## Computed effective electron mass, layer spacing and effective hole mass of sheets that contain antimony

This table collects calculated effective electron mass, layer spacing and effective hole mass for 12 sheets that contain antimony. The method throughout is PBE+D3(BJ), and the program is GPAW.

```
crystal            form  electron mass (mₑ)  layer spacing (Å)  hole mass (mₑ)
BiSbTe2Se      2 layers               0.086             9.8654             0.3
Sb2Te2Se       2 layers               0.103             9.7752             0.2
Bi2Sb2Te2Se3S  2 layers               0.111             9.6289             0.8
Bi3SbTe3Se3    2 layers               0.115             9.9600             0.3
Sb2TeSeS       2 layers               0.120             9.5159             0.4
Sb2S3          3 layers               0.152             9.0842             2.0
ScSb3Te4Se2    2 layers               0.161             9.8949             0.5
AgSbP2Se6      2 layers               0.164             6.6225             0.9
InSbSe3        2 layers               0.165             9.2770             0.5
Sb2IBrO2       2 layers               0.225             8.6693             0.5
InSbTe2Se      2 layers               0.287             9.6416             0.3
SbAsI6         2 layers               0.353             6.7639             1.1
```

Broadly, the layer spacing moves against the effective hole mass: a larger effective hole mass mostly goes with a smaller layer spacing. ScSb3Te4Se2 and InSbTe2Se show an exception. The effective hole mass is larger for ScSb3Te4Se2 (0.5 mₑ, against 0.3 mₑ for InSbTe2Se), yet the layer spacing of ScSb3Te4Se2 is larger: 9.8949 Å against 9.6416 Å. The effective hole mass ranges from 0.2 mₑ for Sb2Te2Se to 2.0 mₑ for Sb2S3. The 9 crystals that contain selenium have a mean effective hole mass of 0.5 mₑ. For the others the mean is 1.2 mₑ.